Results for crystals of the Cu3Au type: shear modulus, transverse speed of sound and maximum atomic spin moment

The following table gives the shear modulus, transverse speed of sound and maximum atomic spin moment for 15 crystals of the Cu3Au type. The values are results of PBEsol calculations run in VASP 6.6.1.

| crystal | shear modulus (GPa) | transverse speed of sound (km/s) | max. spin moment of an atom (μB) |
|---|---|---|---|
| MnAu3 | 26.27 | 1.27 | 4.0 |
| Fe3Ge | 73.28 | 2.91 | 2.1 |
| Fe3Cu | 84.02 | 3.08 | 2.0 |
| Co3Pt | 112.70 | 2.92 | 1.7 |
| CoNi3 | 110.49 | 3.43 | 1.7 |
| CoAg3 | 36.03 | 1.86 | 1.6 |
| VPt3 | 124.06 | 2.61 | 1.4 |
| FeRu3 | 181.47 | 3.93 | 1.3 |
| Co3Ge | 85.74 | 3.00 | 1.0 |
| Ni3Tc | 89.98 | 2.99 | 0.7 |
| Fe3Mo | 129.14 | 3.65 | 0.7 |
| NiIr3 | 170.05 | 2.93 | 0.6 |
| AgRu3 | 120.46 | 3.16 | 0.5 |
| CuRu3 | 115.40 | 3.14 | 0.4 |
| Co3W | 167.92 | 3.54 | 0.2 |

Ordering the crystals by maximum atomic spin moment shows that the shear modulus mostly runs the other way. Those with a larger maximum atomic spin moment usually have a lower shear modulus. The trend does not hold for all pairs. The maximum atomic spin moment of FeRu3 is larger than that of CuRu3 (1.3 μB against 0.4 μB), but its shear modulus is higher (181.47 GPa against 115.40 GPa).